# Calculated mean nearest-neighbour distance, work function and density of states near the Fermi level for films that contain nickel

The table below lists the mean nearest-neighbour distance, work function and density of states near the Fermi level of 12 films that contain nickel, all calculated with PBEsol in VASP.

```
crystal,crystal structure,film,mean nearest-neighbour distance (Å),work function (eV),DOS within 0.2 eV of the Fermi level (states/eV per atom)
HfNi(001),–,"8 Å, Hf at the surface",2.54,4.10,0.855
FeNi(11-20),R-3m,7.4 Å,2.39,4.34,1.045
CoNiSiGe(010),Pmc2_1,11.7 Å,2.26,4.35,0.361
AlNi(11-20),P3m1,4.1 Å,2.36,4.41,0.930
Ni3Sb4(001),C2/m,5.2 Å,2.54,4.45,0.446
Al2Ni2Pt(0001),–,"10 Å, Pt at the surface",2.36,4.61,0.524
FeCo2Ni(100),I-4m2,5.2 Å,2.42,4.78,1.118
NiCu6(100),C2/m,4.1 Å,2.43,4.80,0.473
AlGaNi2(110),Heusler,6.1 Å,2.44,4.81,0.531
FeNiB2(010),Amm2,4.3 Å,1.93,4.83,0.762
NiMo(101),P4/mmm,12.8 Å,2.56,4.93,1.008
MgNi4S6(0001),R-3,16.0 Å,2.26,5.10,0.693
```

Knowing the density of states near the Fermi level of a crystal in this table tells you little about its mean nearest-neighbour distance.